### Crystals that contain lutetium: calculated formation energy, mean nearest-neighbour distance and density of states near the Fermi level

For this exercise we took 12 crystals that contain lutetium and calculated their formation energy, mean nearest-neighbour distance and density of states near the Fermi level with PBE, using CP2K. The results are in the table.

```
crystal         structure  formation energy (eV/atom)  mean nearest-neighbour distance (Å)  DOS within 0.2 eV of the Fermi level (states/eV per atom)
Lu2YAlO6           P4/mmm                     -2.2901                                2.261                                                      0.943
LuTe            NiAs type                     -1.1170                                3.049                                                      0.805
LuNi2Ge2           I4/mmm                     -0.5869                                2.507                                                      0.647
LuAl2         cubic Laves                     -0.4899                                2.893                                                      0.577
LuMg6Hf             P-6m2                      0.0779                                3.171                                                      0.569
Lu2CoRuC2            Pmmm                     -0.3149                                2.048                                                      0.547
LuPt2Si2           I4/mmm                     -0.9402                                2.534                                                      0.542
LuAl5              P6/mmm                     -0.1298                                2.776                                                      0.540
LuS           zinc blende                     -1.5255                                2.579                                                      0.489
LuFePO             P4/nmm                     -1.9148                                2.199                                                      0.436
LuGa5Co            P4/mmm                     -0.4232                                2.608                                                      0.300
Lu2Ga2SbAsP2         Pmm2                     -0.4844                                2.552                                                      0.162
```

We also compared the density of states near the Fermi level with the formation energy, but in this table the two showed no clear relation. The highest density of states near the Fermi level in the table belonged to Lu2YAlO6, with 0.943 states/eV per atom, and the lowest to Lu2Ga2SbAsP2, with 0.162 states/eV per atom.